# Computed band gap and mean nearest-neighbour distance: single layers that contain sulfur

The table lists the band gap and mean nearest-neighbour distance of 13 single layers that contain sulfur, as calculated with r2SCAN in GPAW.

```
crystal,band gap (eV),mean nearest-neighbour distance (Å)
NbMoSeS3,0.000,2.44
Nb2Pt2Te4SeS3,0.000,2.52
ZrTiSn2Se4S4,0.000,2.54
Zr2TaNbSe4S4,0.000,2.53
NbPtTe2SeS,0.000,2.56
HfMoSnS6,0.290,2.47
BeSiCS,0.694,1.89
BiSbS3,1.093,2.74
Zr2Pt2SeS7,1.190,2.44
Pt2SnTe4S2,1.286,2.55
WMo3Se6S2,1.562,2.47
W3Se5S,1.696,2.48
Pb2SeS,1.825,2.72
```

Of all crystals in the table, BeSiCS has the smallest mean nearest-neighbour distance (1.89 Å) and BiSbS3 the largest (2.74 Å). Between band gap and mean nearest-neighbour distance, no clear connection can be made out for these crystals.